This section treats 7 sheets that contain selenium. The table gives their band gap and mean nearest-neighbour distance, each computed with PBEsol in the unnamed plane-wave code.

| crystal | band gap (eV) | mean nearest-neighbour distance (Å) |
|---|---|---|
| GaIn3Se4 | 1.605 | 2.5678 |
| Sc2Sb2Te2SeS3 | 1.432 | 2.6643 |
| Sc2Bi2Te5Se | 1.071 | 2.9079 |
| Sb2As2Te2SeS3 | 0.977 | 2.5509 |
| Fe2SbPSe6 | 0.000 | 2.3267 |
| Ta2Sn4TeSeS10 | 0.000 | 2.4927 |
| ZrW2MoSe8 | 0.000 | 2.5395 |

Consider Sb2As2Te2SeS3 and ZrW2MoSe8. Their mean nearest-neighbour distance nearly coincides at 2.5509 Å and 2.5395 Å, while the band gap takes the distinct values 0.977 eV and 0.000 eV. A larger mean nearest-neighbour distance tends to go with a larger band gap in this table. Sc2Bi2Te5Se and GaIn3Se4 depart from the trend. With a mean nearest-neighbour distance of 2.9079 Å, Sc2Bi2Te5Se exceeds GaIn3Se4 (2.5678 Å), yet the band gap of Sc2Bi2Te5Se, 1.071 eV, is smaller than that of GaIn3Se4, 1.605 eV.